# Data: band gap, ionisation energy and electron affinity of single layers

Below are band gap, ionisation energy and electron affinity for 10 single layers. The values were computed with PBE+D3(BJ), using VASP.

```json
[
  {"crystal": "WMoO4", "band gap (eV)": 1.16, "ionisation energy (eV)": 6.567, "electron affinity (eV)": 5.402},
  {"crystal": "Ta2GaBiSe8", "band gap (eV)": 0.43, "ionisation energy (eV)": 5.610, "electron affinity (eV)": 5.178},
  {"crystal": "BiClO", "band gap (eV)": 2.79, "ionisation energy (eV)": 7.434, "electron affinity (eV)": 4.642},
  {"crystal": "PtS2", "band gap (eV)": 1.82, "ionisation energy (eV)": 6.340, "electron affinity (eV)": 4.521},
  {"crystal": "Bi4Te5Se", "band gap (eV)": 0.93, "ionisation energy (eV)": 5.352, "electron affinity (eV)": 4.426},
  {"crystal": "MoS2", "band gap (eV)": 1.79, "ionisation energy (eV)": 5.891, "electron affinity (eV)": 4.104},
  {"crystal": "InTe", "band gap (eV)": 1.60, "ionisation energy (eV)": 5.460, "electron affinity (eV)": 3.860},
  {"crystal": "ZnPS3", "band gap (eV)": 2.28, "ionisation energy (eV)": 6.011, "electron affinity (eV)": 3.733},
  {"crystal": "Hg3B2O6", "band gap (eV)": 3.41, "ionisation energy (eV)": 6.504, "electron affinity (eV)": 3.092},
  {"crystal": "AlCl3", "band gap (eV)": 5.55, "ionisation energy (eV)": 7.902, "electron affinity (eV)": 2.353}
]
```

- Crystals with a larger electron affinity mostly have a smaller band gap.
- The tendency does not hold for BiClO and InTe. Although the electron affinity of BiClO (4.642 eV) is larger than that of InTe (3.860 eV), its band gap (2.79 eV) is larger than that of InTe (1.60 eV).
- The 3 crystals that contain bismuth have a mean electron affinity of 4.749 eV, the others one of 3.866 eV.